# Data for films with (11-20) faces that contain titanium: calculated mean nearest-neighbour distance and surface energy

The following data cover 12 films with (11-20) faces that contain titanium. For each, the table gives the mean nearest-neighbour distance and surface energy, calculated with SevenNet-l3i5 in SevenNet.

<table>
<tr><th>crystal</th><th>crystal structure</th><th>film</th><th>mean nearest-neighbour distance (Å)</th><th>surface energy (J/m²)</th></tr>
<tr><td>ZrTi2(11-20)</td><td>P-6m2</td><td>9.4 Å</td><td>2.77</td><td>1.1</td></tr>
<tr><td>Ti2PBr(11-20)</td><td>P-6m2</td><td>10.0 Å</td><td>2.47</td><td>0.9</td></tr>
<tr><td>TiS(11-20)</td><td>WC type</td><td>11.4 Å</td><td>2.46</td><td>1.3</td></tr>
<tr><td>TiNiSi4(11-20)</td><td>R-3m</td><td>5.5 Å</td><td>2.38</td><td>1.5</td></tr>
<tr><td>TiTaAlC(11-20)</td><td>P-3m1</td><td>7.7 Å</td><td>2.26</td><td>2.3</td></tr>
<tr><td>Ti3NbAl2C2(11-20)</td><td>P3m1</td><td>4.6 Å</td><td>2.22</td><td>2.3</td></tr>
<tr><td>HfTiCN(11-20)</td><td>R3m</td><td>9.4 Å</td><td>2.08</td><td>2.8</td></tr>
<tr><td>TiMoN2(11-20)</td><td>P-6m2</td><td>8.5 Å</td><td>2.07</td><td>1.9</td></tr>
<tr><td>TiTaCN(11-20)</td><td>R3m</td><td>4.6 Å</td><td>2.07</td><td>2.9</td></tr>
<tr><td>TiNbC(11-20)</td><td>P3m1</td><td>4.6 Å</td><td>2.07</td><td>2.5</td></tr>
<tr><td>TiCrC2(11-20)</td><td>R-3m</td><td>7.3 Å</td><td>2.00</td><td>2.6</td></tr>
<tr><td>TiSiC2(11-20)</td><td>P3m1</td><td>9.7 Å</td><td>1.88</td><td>1.6</td></tr>
</table>

The mean nearest-neighbour distance ranges from 1.88 Å for TiSiC2(11-20) to 2.77 Å for ZrTi2(11-20). As a rule, crystals with a higher surface energy have a smaller mean nearest-neighbour distance, though the tendency is not strict. Compare HfTiCN(11-20) with TiSiC2(11-20): the surface energy of HfTiCN(11-20) is higher (2.8 J/m² against 1.6 J/m²), while its mean nearest-neighbour distance is larger (2.08 Å against 1.88 Å). This runs against the tendency.